# Table of effective hole mass and minimum direct gap for crystals that contain oxygen

Calculations with PBE in VASP 6.6.1 gave the effective hole mass and minimum direct gap of 9 crystals that contain oxygen. The table shows the results. The mean atomic mass is set by the formula of each crystal. The calculations do not affect it.

```
crystal            hole mass (mₑ)  minimum direct gap (eV)  mean atomic mass (u)
Bi4PClO4 (C2/m)             0.563                     0.46                    97
MgCdSn2O4 (Pm)              1.144                     1.24                    55
SrCuBiO3 (Cmcm)             1.349                     1.42                    68
Sr2HfTiO6 (Amm2)            1.367                     3.16                    50
Y2ZrHgO6 (P2_1/c)           1.612                     2.44                    57
La2LuAlO6 (R3)              1.694                     4.24                    58
ZrSi2GeO8 (P3m1)            1.864                     3.92                    29
YNbO4 (I4_1md)              2.048                     2.95                    41
VAlSn2O8 (I-4)              4.808                     1.47                    37
```

There is an inverse trend between the mean atomic mass and the effective hole mass. Crystals with a higher mean atomic mass mostly show a smaller effective hole mass. An exception is La2LuAlO6. Its mean atomic mass of 58 u is higher than the 55 u of MgCdSn2O4. Its effective hole mass of 1.694 mₑ is larger than the 1.144 mₑ of MgCdSn2O4.